### Calculated surface energy and band gap for films with (11-20) faces

The surface energy and band gap shown for these 11 films with (11-20) faces come from PBE calculations run in VASP.

| crystal | crystal structure | film | surface energy (J/m²) | band gap (eV) |
|---|---|---|---|---|
| CdPbSeS(11-20) | R3m | 8.5 Å | 0.2 | 1.732 |
| AlGaAg2O4(11-20) | P-3m1 | 4.5 Å | 1.0 | 1.179 |
| MgZnSe2(11-20) | R3m | 4.1 Å | 0.3 | 2.725 |
| ZnCd3Te2Se2(11-20) | P3m1 | 6.7 Å | 0.2 | 1.723 |
| Nb3CN2(11-20) | P-6m2 | 4.5 Å | 2.8 | 0.000 |
| Nb4CS2N(11-20) | P-3m1 | 5.0 Å | 1.4 | 0.000 |
| ZrHfNbN3(11-20) | P3m1 | 8.0 Å | 2.5 | 0.000 |
| Al3CuPt(11-20) | P3m1 | 6.4 Å | 1.2 | 0.000 |
| VTlC2(11-20) | R3m | 3.5 Å | 1.2 | 0.267 |
| In4AsP2N(11-20) | R3m | 10.2 Å | 0.4 | 0.436 |
| SiC(11-20) | P3m1 | 4.6 Å | 2.5 | 0.000 |

Crystals with a larger band gap tend to have a lower surface energy, though not in every case. Compared with ZnCd3Te2Se2(11-20), MgZnSe2(11-20) has the larger band gap (2.725 eV against 1.723 eV) and still the higher surface energy (0.3 J/m² against 0.2 J/m²). A mean surface energy of 0.2 J/m² holds for the 3 crystals that contain selenium, and one of 1.6 J/m² for the others.